Each row of the table is one of 7 crystals of space group Pm that contain sulfur. The columns hold minimum optical phonon frequency, lattice parameter b and Poisson's ratio. These were obtained from calculations with SevenNet-0+D3(BJ) in SevenNet 0.13.0.

| crystal | min. optical phonon at Γ (cm⁻¹) | b (Å) | Poisson's ratio |
|---|---|---|---|
| HfSnSe2S2 | 59.16 | 3.71 | 0.2880 |
| ZrHfSn2S8 | 46.93 | 3.66 | 0.2698 |
| GaIn3Se2S2 | 33.00 | 3.86 | 0.3090 |
| HfSn3SeS7 | 24.78 | 3.68 | 0.2730 |
| Ga3In5Se5S3 | 16.71 | 3.86 | 0.3166 |
| Mo2TeSeS2 | 13.18 | 3.27 | 0.3679 |
| W4Te3S5 | 12.59 | 3.27 | 0.3605 |

Of all crystals in the table, HfSnSe2S2 has the highest minimum optical phonon frequency, with 59.16 cm⁻¹. W4Te3S5 has the lowest, with 12.59 cm⁻¹. Sorting by minimum optical phonon frequency gives a rough picture of the Poisson's ratio. Crystals with a higher minimum optical phonon frequency mostly have a lower Poisson's ratio. Compare HfSnSe2S2 with ZrHfSn2S8. The minimum optical phonon frequency is 59.16 cm⁻¹ for HfSnSe2S2 and 46.93 cm⁻¹ for ZrHfSn2S8, so it is higher for HfSnSe2S2. The Poisson's ratio is 0.2880 for HfSnSe2S2 and 0.2698 for ZrHfSn2S8, which is higher for HfSnSe2S2.